The work function and density of states near the Fermi level in this table came from LDA calculations run in SIESTA 5.4.2, one for each of the 7 films that contain arsenic. The structures we used had already been relaxed with r2SCAN, a different method from the one used here.

| crystal | crystal structure | film | work function (eV) | DOS within 0.2 eV of the Fermi level (states/eV per atom) |
|---|---|---|---|---|
| CuAsS(010) | Pnma | 3.8 Å | 5.27 | 0.168 |
| RuAs(001) | Pnma | 12.7 Å | 5.07 | 0.764 |
| GaNiPdAs(010) | Pmn2_1 | 16.9 Å | 5.03 | 0.466 |
| In2AsP(11-20) | R-3m | 7.8 Å | 4.93 | 0.436 |
| MoAs2(010) | C2/m | 8.2 Å | 4.72 | 0.606 |
| Hf4BiAsP2(11-20) | P-6m2 | 9.3 Å | 4.08 | 0.422 |
| CaAs(10-10) | P-62m | 18.0 Å | 2.98 | 0.187 |

Looking down the work function column, CuAsS(010) came out on top with 5.27 eV, while CaAs(10-10) was at the other end with 2.98 eV. The work functions and densities of states near the Fermi level in the table did not line up in any clear way. The work function alone did not settle the density of states near the Fermi level. RuAs(001) at 5.07 eV and GaNiPdAs(010) at 5.03 eV were close in work function, yet their densities of states near the Fermi level were 0.764 states/eV per atom and 0.466 states/eV per atom.